To get a feel for how such data can be read, we start from a table of 16 crystals that contain vanadium. Their mean nearest-neighbour distance and transverse speed of sound were calculated with GFN1-xTB in tblite 0.8.0. We should keep in mind that the mean atomic mass is fixed by the formula and is therefore not a calculated result.

| crystal | structure | mean atomic mass (u) | mean nearest-neighbour distance (Å) | transverse speed of sound (km/s) |
|---|---|---|---|---|
| Nb7V | I4/mmm | 88 | 2.828 | 2.2 |
| VGa3O7 | R3m | 34 | 1.766 | 2.3 |
| HfV3C4 | C2/m | 47 | 2.041 | 3.5 |
| HfV3C4 | Pm-3m | 47 | 2.125 | 3.7 |
| HfTiV2C2N2 | P4/mmm | 48 | 1.950 | 3.7 |
| V4C3 | Cmmm | 34 | 2.042 | 3.7 |
| V3CN2 | C2/m | 32 | 2.019 | 3.8 |
| TiVCN | P4/mmm | 31 | 1.989 | 4.3 |
| Ti2VCN2 | C2/m | 31 | 2.015 | 4.4 |
| VC | rock salt | 31 | 2.061 | 4.4 |
| Ti2VCN2 | C2 | 31 | 1.986 | 4.5 |
| TiV2C3 | Immm | 31 | 2.060 | 4.6 |
| TiVC2 | Imma | 31 | 2.070 | 4.7 |
| TiVC2 | Fd-3m | 31 | 2.076 | 4.8 |
| Ti2VC3 | Immm | 30 | 2.077 | 4.8 |
| Ti4VC5 | R-3m | 30 | 2.105 | 5.0 |

As a rule of thumb for this table, a higher mean atomic mass mostly comes with a lower transverse speed of sound, even if not every pair of crystals follows it. We should not expect the rule to hold for every pair. For HfTiV2C2N2 and VGa3O7, the mean atomic mass values are 48 u and 34 u, so HfTiV2C2N2 has the higher one, but the transverse speed of sound values are 3.7 km/s and 2.3 km/s, and the transverse speed of sound of HfTiV2C2N2 is higher. It can also help to split the table into groups. The 9 crystals that contain titanium have a mean transverse speed of sound of 4.5 km/s, while the rest have a mean of 3.4 km/s. Reading down the column, we find that the transverse speed of sound is highest for Ti4VC5, at 5.0 km/s, and lowest for Nb7V, at 2.2 km/s.